For 6 crystals of two elements, the band gaps were calculated with LDA using SIESTA. The results are collected in the following table. Structural relaxation had been performed separately, with PBE+D3(BJ), before the values reported here were computed. The mean atomic mass in the table is not a calculated result but follows directly from the chemical formula.

```json
[
  {"crystal": "Ta4C3", "structure": "R-3m", "band gap (eV)": 0.00, "mean atomic mass (u)": 109},
  {"crystal": "RhTe2", "structure": "CdI2 type", "band gap (eV)": 0.00, "mean atomic mass (u)": 119},
  {"crystal": "WSe2", "structure": "Pmn2_1", "band gap (eV)": 0.00, "mean atomic mass (u)": 114},
  {"crystal": "SnS2", "structure": "CdI2 type", "band gap (eV)": 1.00, "mean atomic mass (u)": 61},
  {"crystal": "Bi2O3", "structure": "Fdd2", "band gap (eV)": 1.35, "mean atomic mass (u)": 93},
  {"crystal": "Sc2O3", "structure": "Fdd2", "band gap (eV)": 2.50, "mean atomic mass (u)": 28}
]
```

The mean atomic mass and the band gap show a broad tendency to run in opposite directions. Crystals with a higher mean atomic mass mostly have a smaller band gap. Against this tendency, Bi2O3 has a higher mean atomic mass than SnS2 (93 u and 61 u) but a larger band gap (1.35 eV and 1.00 eV).